### Table of effective electron mass and Young's modulus for crystals that contain cadmium

We calculated the effective electron mass and Young's modulus of 10 crystals that contain cadmium with PBEsol, using Quantum ESPRESSO 7.5, and collected the results in the table below.

| crystal | structure | electron mass (mₑ) | Young's modulus (GPa) |
|---|---|---|---|
| ZnCdSe2 | P3m1 | 0.1 | 52.80 |
| ZnCdTe2 | R3m | 0.1 | 47.29 |
| CsCdF3 | cubic perovskite | 0.4 | 68.19 |
| ZnAl4CdO8 | F-43m | 0.3 | 211.41 |
| GaInCdSe4 | I-4 | 0.1 | 47.54 |
| SrCdF4 | R-3m | 0.5 | 80.63 |
| Mg2Cd2Te3Se | Fmm2 | 0.1 | 35.74 |
| CdS | wurtzite | 0.1 | 47.17 |
| CdTe | zinc blende | 0.1 | 37.98 |
| CaCdC2O6 | R-3 | 0.9 | 88.06 |

There is a tendency for a higher Young's modulus to come with a larger effective electron mass, with some exceptions. One exception is ZnAl4CdO8 compared with SrCdF4: ZnAl4CdO8 has the higher Young's modulus of the two (211.41 GPa against 80.63 GPa), yet its effective electron mass is smaller (0.3 mₑ against 0.5 mₑ). Looking at the Young's modulus, ZnAl4CdO8 comes out on top with 211.41 GPa, and Mg2Cd2Te3Se comes last with 35.74 GPa.